**Crystals that contain nitrogen compared by exciton binding energy and refractive index at 589 nm with excitons**

The table lists exciton binding energy and refractive index at 589 nm with excitons for 11 crystals that contain nitrogen, calculated with HSE06+BSE in VASP 6.6.1. Structures were relaxed beforehand with r2SCAN. The mean atomic mass is taken from the formula, not computed.

```
crystal,structure,mean atomic mass (u),binding energy of the lowest direct exciton (eV),"refractive index at 589 nm, with excitons"
MgCN2,P6_3/mmc,16.08,1.197,1.9
CaCN2,P6_3/mmc,20.03,0.575,1.9
NaPN2,I-42d,20.49,0.691,2.0
SiBPN4,R3,17.99,0.852,2.0
Y2CN2O2,P-3m1,35.69,0.700,2.0
AgCSN,R3m,41.49,0.706,2.1
Mg2PN3,Cmc2_1,20.27,0.743,2.1
Si5SnN8,Pm,26.51,0.529,2.1
AlBN2,Pmn2_1,16.45,0.342,2.2
CaSiN2,I-42d,24.04,0.517,2.3
P3N5,Imm2,20.37,0.513,2.3
```

The exciton binding energy ranges from 0.342 eV for AlBN2 to 1.197 eV for MgCN2. In this table, a higher refractive index at 589 nm with excitons usually comes with a smaller exciton binding energy.

An exception: Mg2PN3 has a higher refractive index at 589 nm with excitons than CaCN2 (2.1 against 1.9), yet its exciton binding energy is larger (0.743 eV against 0.575 eV). The 4 crystals that contain carbon have a mean exciton binding energy of 0.794 eV, the others one of 0.598 eV.